### Formation energy, density and mean nearest-neighbour distance for a set of crystals that contain phosphorus

This table gathers calculated values of formation energy, density and mean nearest-neighbour distance for 10 crystals that contain phosphorus. The calculations used PBEsol and were run in VASP. The mean atomic mass is not a calculated result but follows directly from the formula.

| crystal | formation energy (eV/atom) | density (g/cm³) | mean nearest-neighbour distance (Å) | mean atomic mass (u) |
|---|---|---|---|---|
| Na3Ag3P2 (Pmmm) | 0.07 | 3.8 | 2.5987 | 56.82 |
| LaIrP (I4_1md) | -1.20 | 10.0 | 2.6092 | 120.70 |
| BaSnP2O8 (C2/m) | -2.47 | 4.3 | 1.6837 | 37.16 |
| Al2Ga2SbAs2P (Ama2) | -0.30 | 4.4 | 2.4458 | 62.00 |
| AlIn3As2P2 (Cmm2) | -0.26 | 4.8 | 2.4757 | 72.90 |
| In3PN2 (P3m1) | 0.05 | 6.1 | 2.2417 | 67.24 |
| Ga4AsP3 (I-42m) | -0.38 | 4.5 | 2.3648 | 55.84 |
| AuSn2PO6 (Pmm2) | -1.06 | 7.2 | 1.9648 | 56.14 |
| Ni3Sb2PBr (C2) | -0.18 | 7.3 | 2.3236 | 75.78 |
| Mn2PCl (Cm) | -0.14 | 5.1 | 2.2405 | 44.08 |

The mean nearest-neighbour distance and the mean atomic mass broadly rise together: where the mean nearest-neighbour distance is larger, the mean atomic mass is mostly higher. Na3Ag3P2 and Ni3Sb2PBr go against this trend: Na3Ag3P2 has the larger mean nearest-neighbour distance of the two (2.5987 Å against 2.3236 Å), yet its mean atomic mass is lower (56.82 u against 75.78 u). Ga4AsP3 and In3PN2 do not follow the tendency either, since Ga4AsP3 has the larger mean nearest-neighbour distance (2.3648 Å vs. 2.2417 Å) while its mean atomic mass is lower than that of In3PN2 (55.84 u vs. 67.24 u). The mean nearest-neighbour distance ranges from 1.6837 Å for BaSnP2O8 to 2.6092 Å for LaIrP.